The table below lists the effective electron mass, effective hole mass and band gap of 6 crystals of three elements, all calculated with PBE in Elk. The crystal structures used here had been relaxed beforehand with LDA.

```json
[
  {"crystal": "Al6SbAs5", "structure": "P3m1", "electron mass (mₑ)": 0.3, "hole mass (mₑ)": 0.286, "band gap (eV)": 0.53},
  {"crystal": "BaCa2Bi2", "structure": "P-3m1", "electron mass (mₑ)": 0.5, "hole mass (mₑ)": 0.354, "band gap (eV)": 1.07},
  {"crystal": "Al3As2P", "structure": "P3m1", "electron mass (mₑ)": 0.3, "hole mass (mₑ)": 0.323, "band gap (eV)": 1.30},
  {"crystal": "Al4AsP3", "structure": "Amm2", "electron mass (mₑ)": 0.3, "hole mass (mₑ)": 0.315, "band gap (eV)": 1.30},
  {"crystal": "Zn4SeS3", "structure": "P3m1", "electron mass (mₑ)": 0.2, "hole mass (mₑ)": 0.388, "band gap (eV)": 1.83},
  {"crystal": "K4BrCl3", "structure": "Pmmm", "electron mass (mₑ)": 0.4, "hole mass (mₑ)": 0.958, "band gap (eV)": 4.88}
]
```

Of all the crystals here, BaCa2Bi2 has the largest effective electron mass (0.5 mₑ), while Zn4SeS3 has the smallest (0.2 mₑ). Knowing the effective hole mass of a crystal here tells you little about its effective electron mass, since the two show no clear connection.